Results for phosphorus-doped crystals: substitution energy and distance to the site's neighbours

The substitution energy and distance to the site's neighbours shown here for 6 phosphorus-doped crystals come from BEEF-vdW calculations run in VASP.

```
crystal   crystal structure                            defect  substitution energy (eV)  mean distance to neighbours (Å)
Mg8SiGe3              Pm-3m         P-doped, cell of 24 atoms                     −0.36                             2.79
Y4HfN5                 I4/m         P-doped, cell of 30 atoms                      2.01                             2.58
ZrHfTaS6                  –  P-doped, sheet, cell of 27 atoms                      1.82                             2.53
MgAl2O4                Cmcm         P-doped, cell of 70 atoms                      9.27                             2.27
SrRu2O6               P-31m         P-doped, cell of 27 atoms                      2.04                             1.94
IrO2               P4_2/mnm         P-doped, cell of 24 atoms                     −1.56                             1.78
```

The largest distance to the site's neighbours in the table belongs to P-doped Mg8SiGe3 (2.79 Å), the smallest to P-doped IrO2 (1.78 Å). Distance to the site's neighbours shows no clear dependence on substitution energy here. A mean distance to the site's neighbours of 2.00 Å is found for the 3 crystals that contain oxygen, against 2.63 Å for the others.